**Table of work function, surface energy, mean nearest-neighbour distance and density of states near the Fermi level for films that contain magnesium**

The following 9 films that contain magnesium are shown with work function, surface energy, mean nearest-neighbour distance and density of states near the Fermi level. The calculations used LDA and were run in VASP.

```
crystal,crystal structure,film,work function (eV),surface energy (J/m²),mean nearest-neighbour distance (Å),DOS within 0.2 eV of the Fermi level (states/eV per atom)
MgCuO2(001),I4_1/amd,9.1 Å,4.871,0.618,2.0007,0.40
Mg3Sn(0001),P6_3/mmc,5.1 Å,3.975,0.627,3.0818,0.54
Mg2Sn(10-10),P-62m,14.6 Å,3.758,0.648,3.0207,0.48
MgSn(100),Pmmn,8.9 Å,4.082,0.702,2.9187,0.46
MgAl2InSi2(100),Pmn2_1,4.0 Å,4.567,0.852,2.5239,0.50
LuMg3(111),Cu3Au type,10.4 Å,3.743,0.946,3.0999,0.81
MgAg(11-20),R-3m,4.5 Å,3.772,1.050,2.7789,0.45
LaMgSi(110),I4_1md,6.1 Å,3.682,1.072,2.7363,0.86
MgB2(11-20),P6/mmm,9.1 Å,4.664,2.749,1.9134,0.27
```

The density of states near the Fermi level ranges from 0.27 states/eV per atom for MgB2(11-20) to 0.86 states/eV per atom for LaMgSi(110). Most pairs of crystals follow one pattern. The one with the higher density of states near the Fermi level has the smaller work function. This does not hold for MgAl2InSi2(100) and MgAg(11-20). MgAl2InSi2(100) has the higher density of states near the Fermi level of the two, 0.50 states/eV per atom against 0.45 states/eV per atom. Its work function of 4.567 eV is larger than the 3.772 eV of MgAg(11-20).